For 13 point defects in crystals that contain aluminium, the maximum atomic spin moment and maximum gap near the Fermi level were calculated with HSE06 in VASP and are given below. Structure relaxation was done separately, with PBEsol, before these calculations.

```
crystal    crystal structure                                                                defect  max. spin moment of an atom (μB)  max. gap near the Fermi level (eV)
AlB3P4                 P-43m                                      P interstitial, cell of 33 atoms                             0.160                                0.60
GaAlSb2                 P3m1                                   Sb-on-Ga antisite, cell of 36 atoms                             0.000                                0.63
AlAs                wurtzite                                          As vacancy, cell of 35 atoms                             0.131                                1.10
Al5SbAs3P                 Cm                   Al vacancy (next to 2 As and 2 P), cell of 29 atoms                             0.244                                1.13
Al2AsP                   R3m  Ge-doped, +1.2% biaxial strain in the (0001) plane, cell of 28 atoms                             0.221                                1.31
AlGaCu2O4              P-3m1                                          Ga vacancy, cell of 31 atoms                             0.251                                1.71
AlGaS3                   R-3                                                              12.5% Si                             0.197                                1.91
AlN                      R3m  Pb-doped, +2.25% biaxial strain in the (111) plane, cell of 32 atoms                             0.161                                2.50
Al5GaN6                 P31m                                                                20% Cd                             0.276                                3.02
ScAl2InO6                 R3                                          Sc vacancy, cell of 39 atoms                             0.588                                3.20
CsAlO2                 Fd-3m                                            Sn-doped, cell of 32 atoms                             0.242                                3.65
Li2AlGaO4             C222_1                                                                25% Ti                             0.852                                4.33
LaYAl2O6                 R32                                            Hf-doped, cell of 40 atoms                             0.637                                5.42
```

A larger maximum atomic spin moment mostly goes with a larger maximum gap near the Fermi level. The trend does not hold for the Al vacancy in Al5SbAs3P compared with Pb-doped AlN. With a maximum atomic spin moment of 0.244 μB against 0.161 μB, the Al vacancy in Al5SbAs3P still has the smaller maximum gap near the Fermi level, 1.13 eV against 2.50 eV. Averaged over the 5 crystals that contain oxygen, the maximum gap near the Fermi level is 3.66 eV, against 1.52 eV for the rest. Of all entries, the maximum gap near the Fermi level is largest for Hf-doped LaYAl2O6, at 5.42 eV, and smallest for the P interstitial in AlB3P4, at 0.60 eV.